Crystals that contain silver: density and volume per atom

For 16 crystals that contain silver, the density and volume per atom were calculated with PBEsol in the unnamed plane-wave code. The values are given below. Mean atomic masses are taken from the formulas, not from the calculations. Calculations of this kind do not show whether all of these crystals can be made. Some of them exist only on paper.

```
crystal	structure	density (g/cm³)	mean atomic mass (u)	volume per atom (Å³)
ScAgO2	R-3m	5.67	46.21	13.52
Al3NiAgIr	P4mm	8.89	73.29	13.70
CuAgRh2	Cm	11.28	94.31	13.89
AgRu	R-3m	11.69	104.47	14.83
NiAg2Sn	Pmn2_1	10.12	98.29	16.12
Li3Ag3AsP	P3m1	5.74	56.29	16.28
AgPd2Sn	P4/mmm	11.10	109.86	16.43
LuNb4AgO12	P-1	4.53	47.03	17.26
Ag5Br2N	R-3m	7.46	89.15	19.83
Ag3PS4	Pmn2_1	4.85	60.35	20.64
Zn2AlAgSe4	I-42m	5.20	72.69	23.20
Ga2AgAsSe2	I-4m2	5.58	80.03	23.83
Mg2GaAgSe4	I-42m	4.47	67.76	25.20
Al3AgAsPTe2	I2_12_12_1	4.48	68.74	25.48
AlAgHg2Te4	I-42m	6.77	130.80	32.10
RbCuAgBr4	P4_2/mmc	3.99	82.36	34.28
```

AgRu has the highest density (11.69 g/cm³) and RbCuAgBr4 the lowest density (3.99 g/cm³). A tendency is seen for the volume per atom to be smaller in crystals whose density is higher. An exception is AgPd2Sn: its density is higher than that of ScAgO2 (11.10 g/cm³ against 5.67 g/cm³), yet its volume per atom is larger (16.43 Å³ against 13.52 Å³). The mean atomic mass of AgPd2Sn is 109.86 u, that of ScAgO2 is 46.21 u. Since density is this mass divided by the volume per atom, the heavier atoms of AgPd2Sn make it the denser crystal, although its volume per atom is larger.